Below you will find 8 crystals of space group Cm, together with their bulk modulus and volume per atom. These numbers were calculated using UPET and PET-MAD-S 1.6+D3(BJ). The mean atomic mass is fixed by the formula alone, so it does not depend on the calculations. A calculation like this says nothing about whether all of these crystals can be made. Some exist only on paper.

```
crystal       bulk modulus (GPa)  mean atomic mass (u)  volume per atom (Å³)
Bi3SbTe3SeS2                29.9                   127                  30.7
In4Te2SeS                   27.9                   103                  31.4
Ga2In4Se5S                  30.7                    85                  27.0
TiPtSe2S2                   41.0                    78                  20.4
Mo4TeSe4S3                  42.6                    77                  20.2
SbP5                        27.6                    46                  21.4
Sc2AlIn3N6                 150.5                    45                  14.2
AlB2PN2                     84.2                    18                  13.1
```

The bulk modulus ranges from 27.6 GPa for SbP5 up to 150.5 GPa for Sc2AlIn3N6. The bulk modulus and the volume per atom tend to move in opposite directions in this table, although not without exception.

Compared with SbP5, Bi3SbTe3SeS2 has the higher bulk modulus (29.9 GPa against 27.6 GPa), yet its volume per atom of 30.7 Å³ is larger than the 21.4 Å³ of SbP5. The mean bulk modulus is 34.4 GPa for the 5 crystals that contain sulfur, and 87.4 GPa for those that do not.